Calculated work function and density of states near the Fermi level for 16 films with (10-10) faces (PBEsol, GPAW 26.7.0).

| crystal | crystal structure | film | work function (eV) | DOS within 0.2 eV of the Fermi level (states/eV per atom) |
|---|---|---|---|---|
| Zr3Nb(10-10) | – | 11 Å, Nb at the surface | 4.289 | 1.6 |
| Ti3Ta(10-10) | – | 10 Å, Ta at the surface | 4.873 | 1.6 |
| CoPt(10-10) | R-3m | 4.6 Å | 5.168 | 1.3 |
| TiSe(10-10) | NiAs type | 8.7 Å | 3.903 | 1.2 |
| WMo2(10-10) | CdI2 type | 3.8 Å | 4.172 | 1.1 |
| Sc2In(10-10) | – | 9 Å, Sc at the surface | 3.777 | 1.0 |
| TaW6(10-10) | R-3 | 6.8 Å | 4.606 | 0.9 |
| SrMg2(10-10) | P6_3/mmc | 5.6 Å | 2.770 | 0.9 |
| Mo3AsC2(10-10) | – | 8 Å, As at the surface | 4.975 | 0.7 |
| RhPb(10-10) | P6/mmm | 11.4 Å | 4.195 | 0.6 |
| Ta2GaC(10-10) | – | 8 Å, Ga at the surface | 4.346 | 0.6 |
| Rh7Si2Pb5(10-10) | – | 11 Å, Si at the surface | 4.290 | 0.6 |
| In(10-10) | hcp | 5.8 Å | 4.076 | 0.5 |
| Al9Ni2Cu7(10-10) | – | 7 Å, Ni at the surface | 4.373 | 0.4 |
| Hf2TaC3(10-10) | P-3m1 | 11.1 Å | 3.817 | 0.3 |
| Ag(10-10) | P6_3/mmc | 9.9 Å | 4.505 | 0.3 |

Taking only the 3 crystals that contain carbon gives a mean density of states near the Fermi level of 0.5 states/eV per atom. All other entries give 0.9 states/eV per atom. Sorting by density of states near the Fermi level does not put the work function in any recognisable order.